This data set contains 11 point defects in crystals that contain gallium. For each, the unnamed code with PBE provides the calculated defect formation energy and outward shift of the neighbours.

| crystal | crystal structure | defect | defect formation energy (eV) | mean outward shift of neighbours (Å) |
|---|---|---|---|---|
| Ga2Te2S | Cc | Ga vacancy (next to 1 S and 3 Te), cell of 39 atoms | 1.7 | −0.362 |
| Ga4In3As2P5 | Cm | P vacancy (site 3 of 5), cell of 27 atoms | 2.5 | −0.174 |
| Al3GaIn4Se12 | R3 | In vacancy (site 1 of 4), cell of 39 atoms | 3.7 | −0.124 |
| Ga3As2P | P3m1 | As vacancy (site 2 of 2), +0.5% biaxial strain in the (0001) plane, cell of 23 atoms | 2.9 | −0.113 |
| GaAlN2 | Cm | N vacancy (site 1 of 4), −3.6% biaxial strain in the (100) plane, cell of 31 atoms | 4.2 | −0.058 |
| Ga5In3Sb8 | Pm | Sb vacancy (site 6 of 8), cell of 31 atoms | 2.1 | −0.047 |
| GaInSbAs | P3m1 | In-on-Sb antisite (next to 3 Ga and 1 In), cell of 36 atoms | 1.3 | −0.038 |
| La3Mg3Ga2Tl | P3 | Ga-on-Mg antisite, cell of 27 atoms | −0.1 | −0.019 |
| AlGa2In5Sb8 | Amm2 | In-on-Sb antisite (next to 2 Ga and 2 In), cell of 32 atoms | 1.2 | −0.016 |
| Ti2AlGa | Pmmm | Al-on-Ti antisite, cell of 32 atoms | 0.4 | −0.012 |
| GaInCu2O4 | P-6m2 | Ga-on-Cu antisite (site 1 of 3), cell of 48 atoms | −0.1 | 0.023 |

As a rule, though not without exceptions, the outward shift of the neighbours is smaller where the defect formation energy is higher. The tendency does not hold for the N vacancy in GaAlN2 and the Ga vacancy in Ga2Te2S. Although the N vacancy in GaAlN2 has a higher defect formation energy (4.2 eV, against 1.7 eV for the Ga vacancy in Ga2Te2S), its outward shift of the neighbours of −0.058 Å is larger than the −0.362 Å of the Ga vacancy in Ga2Te2S. The table's largest outward shift of the neighbours belongs to the Ga-on-Cu antisite in GaInCu2O4 (0.023 Å), its smallest to the Ga vacancy in Ga2Te2S (−0.362 Å).